Each of the 15 aluminium-doped crystals in the table was calculated with SevenNet-l3i5 in SevenNet, and the columns give the resulting change in volume per atom and distance to the site's neighbours.

| crystal | crystal structure | defect | change in volume (%) | mean distance to neighbours (Å) |
|---|---|---|---|---|
| Mg2SiO4 | spinel | Al-doped, cell of 28 atoms | 1.988 | 1.81 |
| V3Co | Pm-3n | Al-doped, cell of 32 atoms | 1.107 | 2.64 |
| SrSi2 | P4_332 | Al-doped, cell of 24 atoms | 1.063 | 2.49 |
| Si5Ge | P2/m | Al-doped, cell of 24 atoms | 1.036 | 2.45 |
| Si4Ge5Sn | I-4 | Al-doped, cell of 30 atoms | 0.879 | 2.51 |
| Pb4TeSe3 | Pm-3m | Al-doped, cell of 32 atoms | 0.486 | 3.01 |
| Mn3Fe3Si2 | R3m | Al-doped, cell of 32 atoms | 0.405 | 2.49 |
| Pb2TeSe | C2/m | Al-doped, cell of 36 atoms | 0.179 | 2.91 |
| Ti2Si3Ge | C222_1 | Al-doped, cell of 24 atoms | 0.135 | 2.86 |
| ScZnInO4 | R3m | Al-doped, cell of 28 atoms | -0.671 | 1.84 |
| MgZn3O4 | Pm | Al-doped, cell of 32 atoms | -0.675 | 1.81 |
| Pd9Sn2Bi | P4/mmm | Al-doped, cell of 24 atoms | -1.523 | 2.81 |
| MgCoGeO4 | Imma | Al-doped, cell of 28 atoms | -1.702 | 1.95 |
| SiGeSn2O8 | Cmmm | Al-doped, cell of 24 atoms | -3.745 | 1.95 |
| SnSe2O6 | Pa-3 | Al-doped, cell of 36 atoms | -5.753 | 1.92 |

Sorting by change in volume per atom gives no clear order in distance to the site's neighbours. A mean distance to the site's neighbours of 1.88 Å holds for the 6 crystals that contain oxygen, and a mean of 2.69 Å for all others.